Table of density and mean nearest-neighbour distance for crystals that contain thallium

Recorded below are the density and mean nearest-neighbour distance of 10 crystals that contain thallium. Every value was calculated with PBE using GPAW.

```
crystal        structure  density (g/cm³)  mean nearest-neighbour distance (Å)
LaTl3         Cu3Au type           10.680                                 3.46
CsTlI3             Fm-3m            4.796                                 3.38
InTl              P4/mmm            9.154                                 3.37
MgTl           CsCl type            7.596                                 3.19
GaTlBiI           P6_3mc            6.444                                 2.90
TlMo3Te3          P6_3/m            7.714                                 2.87
Tl3Se3N              R3m            7.404                                 2.47
InTlCu2Se2S2         P-4            5.733                                 2.43
TlAuO2              R-3m           11.960                                 2.40
TlNiO3               R3c            9.303                                 2.01
```

The mean nearest-neighbour distance ranges from 2.01 Å for TlNiO3 to 3.46 Å for LaTl3. Between mean nearest-neighbour distance and density the table reveals no consistent trend. For InTlCu2Se2S2 and TlAuO2 the mean nearest-neighbour distance is nearly equal (2.43 Å, 2.40 Å), while the density differs markedly (5.733 g/cm³, 11.960 g/cm³).